For 14 films that contain nitrogen, the surface energy and mean nearest-neighbour distance given here come from PET-OMat-S calculations run in UPET.

| crystal | crystal structure | film | surface energy (J/m²) | mean nearest-neighbour distance (Å) |
|---|---|---|---|---|
| MgHf2IN3(110) | P4/mmm | 9.0 Å | 0.45 | 2.263 |
| ScN(001) | rock salt | 20.3 Å | 1.16 | 2.227 |
| HfN(10-10) | NiAs type | 5.4 Å | 1.46 | 2.190 |
| Zr2NbN3(10-10) | P-3m1 | 8.3 Å | 2.20 | 2.138 |
| Zr2CN(11-20) | R-3m | 6.6 Å | 2.67 | 2.138 |
| Sc3InN4(010) | P2_1/m | 4.9 Å | 2.41 | 2.109 |
| ZrMoN2(11-20) | P-6m2 | 4.4 Å | 1.81 | 2.091 |
| HfTi4N5(001) | I4/m | 4.3 Å | 1.19 | 2.090 |
| HfTi2N3(110) | I4/mmm | 8.7 Å | 1.12 | 2.080 |
| Ti2CN(110) | P4/mmm | 4.2 Å | 1.48 | 2.064 |
| HfVN2(11-20) | P-6m2 | 3.6 Å | 1.42 | 1.993 |
| CdGeN2(010) | Pna2_1 | 10.3 Å | 1.32 | 1.943 |
| InAlN2(100) | Pna2_1 | 8.6 Å | 1.58 | 1.907 |
| GaAlN2(100) | Pmn2_1 | 9.4 Å | 1.96 | 1.872 |

No clear link between surface energy and mean nearest-neighbour distance appears among these crystals. The mean nearest-neighbour distance ranges from 1.872 Å for GaAlN2(100) to 2.263 Å for MgHf2IN3(110).